Band gap and ionisation energy of selected films that contain oxygen

The band gap and ionisation energy of 11 films that contain oxygen were determined by LDA calculations in CP2K 2026.2 and are presented below.

<table>
<tr><th>crystal</th><th>crystal structure</th><th>film</th><th>band gap (eV)</th><th>ionisation energy (eV)</th></tr>
<tr><td>CsKO(110)</td><td>half-Heusler</td><td>7.0 Å</td><td>0.8</td><td>2.51</td></tr>
<tr><td>Y2O3(11-20)</td><td>P-3m1</td><td>5.5 Å</td><td>2.2</td><td>4.10</td></tr>
<tr><td>ZrO2(100)</td><td>P4_2/nmc</td><td>9.0 Å</td><td>3.0</td><td>5.48</td></tr>
<tr><td>Zr3Si3S4O8(001)</td><td>–</td><td>8 Å, S at the surface</td><td>1.3</td><td>6.10</td></tr>
<tr><td>TiO2(001)</td><td>rutile</td><td>11.7 Å</td><td>2.3</td><td>6.35</td></tr>
<tr><td>NaNO2(010)</td><td>Imm2</td><td>8.1 Å</td><td>1.7</td><td>6.40</td></tr>
<tr><td>Si3S2O4(100)</td><td>–</td><td>8 Å, S at the surface</td><td>4.7</td><td>6.73</td></tr>
<tr><td>Ga2O3(0001)</td><td>R-3c</td><td>9.0 Å</td><td>2.9</td><td>7.24</td></tr>
<tr><td>CaMoO4(001)</td><td>I4_1/a</td><td>5.7 Å</td><td>3.5</td><td>7.60</td></tr>
<tr><td>ScAsO4(110)</td><td>I4_1/amd</td><td>4.8 Å</td><td>3.3</td><td>8.04</td></tr>
<tr><td>SiGeO4(001)</td><td>P2_1/c</td><td>4.7 Å</td><td>4.6</td><td>8.42</td></tr>
</table>

A higher ionisation energy is, for the most part, accompanied by a larger band gap. One departure from the trend concerns NaNO2(010) and ZrO2(100): the ionisation energy of NaNO2(010) is higher (6.40 eV versus 5.48 eV), yet its band gap (1.7 eV) is smaller than that of ZrO2(100) (3.0 eV). Likewise, ScAsO4(110) does not follow the trend when compared with Si3S2O4(100): its ionisation energy is higher (8.04 eV against 6.73 eV), whereas its band gap, at 3.3 eV, is smaller than the 4.7 eV of Si3S2O4(100). The band gap ranges from 0.8 eV for CsKO(110) to 4.7 eV for Si3S2O4(100).